**Table of density, lattice parameter a and band gap for crystals of space group F-43m that contain oxygen**

We calculate the density, lattice parameter a and band gap of 12 crystals of space group F-43m that contain oxygen with PBEsol, using VASP, and collect the results in the table below.

| crystal | density (g/cm³) | a (Å) | band gap (eV) |
|---|---|---|---|
| BaCaZrSnO6 | 5.763 | 8.2281 | 3.934 |
| KCaZrTaO6 | 5.593 | 8.0989 | 2.687 |
| LaTiAlPbO6 | 7.545 | 7.6917 | 2.543 |
| SrCaHfTiO6 | 5.956 | 7.9470 | 2.510 |
| KCaHfNbO6 | 5.685 | 8.0504 | 2.457 |
| NaLaHfTiO6 | 6.468 | 7.9224 | 2.392 |
| NaLaCo4O8 | 5.823 | 8.4324 | 0.910 |
| MgTi4FeO8 | 4.464 | 8.4091 | 0.000 |
| BaSrNiAsO6 | 6.522 | 7.7359 | 0.000 |
| KLaHfRuO6 | 7.271 | 7.9669 | 0.000 |
| BaSrNiSbO6 | 6.706 | 7.9189 | 0.000 |
| BaSrNiBiO6 | 7.421 | 8.0766 | 0.000 |

The density ranges from 4.464 g/cm³ for MgTi4FeO8 up to 7.545 g/cm³ for LaTiAlPbO6. The density and the lattice parameter a mostly move in opposite directions: where the density is higher, the lattice parameter a is usually smaller. BaSrNiBiO6 does not fit this tendency: its density is higher than that of NaLaHfTiO6 (7.421 g/cm³ against 6.468 g/cm³), yet its lattice parameter a is larger, 8.0766 Å against 7.9224 Å. Split the table into the 3 crystals that contain nickel and the rest. The mean density is 6.883 g/cm³ in the first group and 6.063 g/cm³ in the second.